Calculated minimum direct gap, effective hole mass and effective electron mass for crystals of three elements

Values of minimum direct gap, effective hole mass and effective electron mass for 9 crystals of three elements follow. They were calculated with PBE+D3 in Quantum ESPRESSO 7.5. Structures were relaxed beforehand with PBEsol. The mean atomic mass requires no calculation, only the formula.

| crystal | mean atomic mass (u) | minimum direct gap (eV) | hole mass (mₑ) | electron mass (mₑ) |
|---|---|---|---|---|
| Cd6Te5Se (Cm) | 116.0 | 0.624 | 0.1 | 0.1 |
| LaTeF (P4/nmm) | 95.2 | 0.488 | 0.4 | 0.4 |
| Cd5SeS4 (R3m) | 76.9 | 0.747 | 0.3 | 0.1 |
| AlAgCl4 (P-42c) | 46.1 | 3.689 | 1.7 | 0.4 |
| Al2AsP (R3m) | 40.0 | 2.225 | 0.3 | 0.3 |
| RbInH4 (I-4m2) | 34.1 | 3.402 | 0.9 | 0.4 |
| KNa2Cl3 (Immm) | 31.9 | 5.044 | 1.5 | 0.4 |
| AlBP2 (R3m) | 24.9 | 1.494 | 0.4 | 0.3 |
| Li5PO (F-43m) | 11.7 | 0.744 | 0.3 | 0.2 |

Of all entries, KNa2Cl3 has the largest minimum direct gap and LaTeF the smallest minimum direct gap, at 5.044 eV and 0.488 eV. Where the effective hole mass is larger, the minimum direct gap is mostly larger as well. LaTeF is an exception: its effective hole mass is larger than that of Cd5SeS4 (0.4 mₑ against 0.3 mₑ), yet its minimum direct gap is smaller (0.488 eV against 0.747 eV).